For 6 crystals of space group P-43m, we calculated the density, volume per atom and minimum direct gap. The calculations used rSCAN and were carried out in GPAW 26.7.0.

| crystal | density (g/cm³) | volume per atom (Å³) | minimum direct gap (eV) |
|---|---|---|---|
| Si3C5 | 3.27 | 9.16 | 1.76 |
| TaCu3S4 | 4.99 | 20.78 | 2.53 |
| Si3Ge5 | 4.27 | 21.74 | 0.75 |
| TaCu3Se4 | 6.25 | 22.83 | 2.23 |
| NbCu3Te4 | 6.23 | 26.46 | 1.57 |
| TaCu3Te4 | 6.91 | 26.49 | 1.78 |

Look down the table, and a pattern appears. A larger volume per atom generally goes with a higher density. Si3Ge5 and TaCu3S4 break the pattern. The volume per atom of Si3Ge5, 21.74 Å³, is larger than the 20.78 Å³ of TaCu3S4. Even so, its density is lower: 4.27 g/cm³ against 4.99 g/cm³. Density is mass per volume, counted atom by atom. The mean atomic mass in u, divided by the volume per atom in Å³, gives it. A factor of 1.6605 turns that into g/cm³. Split the table in two. The 3 crystals that contain tantalum average 6.05 g/cm³ in density, and the remaining ones average 4.59 g/cm³. The density is highest for TaCu3Te4 (6.91 g/cm³) and lowest for Si3C5 (3.27 g/cm³). In TaCu3S4 4.99 g/cm³, TaCu3Se4 6.25 g/cm³, TaCu3Te4 6.91 g/cm³, a single element moves down its group. The density climbs steadily along the way.